The 19 crystals with the bcc structure in the table come with their Fermi velocity and mean nearest-neighbour distance. These are r2SCAN results from VASP.

```
crystal  mean Fermi velocity (×10⁵ m/s)  mean nearest-neighbour distance (Å)
Rb                                8.174                                4.977
K                                 8.991                                4.630
Ra                                4.020                                4.548
Ba                                3.969                                4.383
La                                2.929                                3.686
Th                                5.259                                3.478
Bi                               13.935                                3.433
Sb                               14.816                                3.268
Mg                               11.483                                3.074
Hf                                3.915                                3.061
As                               15.150                                2.896
Ga                               17.483                                2.865
Al                               16.644                                2.758
Pt                                7.275                                2.722
Pd                                4.923                                2.696
Ir                                5.721                                2.686
Rh                                4.350                                2.648
Cu                               11.373                                2.463
Co                                4.921                                2.424
```

The mean nearest-neighbour distance ranges from 2.424 Å for Co to 4.977 Å for Rb. The mean nearest-neighbour distance does not follow the Fermi velocity in any obvious way. Ba has a Fermi velocity of 3.969 ×10⁵ m/s and Hf one of 3.915 ×10⁵ m/s. Their mean nearest-neighbour distance values, 4.383 Å and 3.061 Å, lie well apart.